# Table of crystals of space group P-4m2 with lattice parameter a and Poisson's ratio

7 crystals of space group P-4m2, each with its lattice parameter a and Poisson's ratio. The numbers come from my optB88-vdW calculations in CP2K.

```
crystal   a (Å)  Poisson's ratio
Pt2NCl   3.0689           0.3763
GaAlP2   3.9007           0.2417
YGaN2    3.5118           0.3806
LiInSe2  4.2112           0.3156
GaAlAs2  4.0768           0.2375
Pt2BrN   3.1552           0.3898
GaAlSb2  4.4174           0.2399
```

The Poisson's ratio ranges from 0.2375 for GaAlAs2 to 0.3898 for Pt2BrN. The Poisson's ratio and the lattice parameter a tend to move in opposite directions here. YGaN2 and Pt2NCl go against this. YGaN2 has the higher Poisson's ratio (0.3806 against 0.3763), yet its lattice parameter a is larger: 3.5118 Å against 3.0689 Å. The 3 crystals that contain aluminium have a mean Poisson's ratio of 0.2397. The others average 0.3656.